This table collects our PBE results for the ionisation energy and electron affinity of 8 films that contain cadmium. We run all calculations in GPAW 26.7.0.

```
crystal          crystal structure                     film  ionisation energy (eV)  electron affinity (eV)
MgCd4Te5(100)                 Imm2                    9.3 Å                     5.4                   3.865
ZnCdTeSe(11-20)               P3m1                    8.7 Å                     5.6                   3.986
Cd3TeSeS(100)                 Imm2                    8.9 Å                     5.4                   4.287
CdF2(110)                 fluorite                    5.8 Å                     7.2                   4.514
CdSiN2(11-20)                  R3m                    6.3 Å                     5.3                   4.578
Zn3CdO4(10-10)                   –  11 Å, Cd at the surface                     5.0                   4.649
Zn2CdO3(11-20)                P3m1                   10.1 Å                     5.8                   4.965
ZnCdO2(010)                 Pmc2_1                   12.1 Å                     5.5                   5.044
```

MgCd4Te5(100) gives the smallest electron affinity we find in this table, 3.865 eV, while ZnCdO2(010) gives the largest electron affinity, 5.044 eV. For these crystals, the ionisation energy tells us little about the electron affinity: the two show no clear relation. We split the table into the 3 crystals that contain tellurium and the others. The mean electron affinity is 4.046 eV for the first group and 4.750 eV for the second.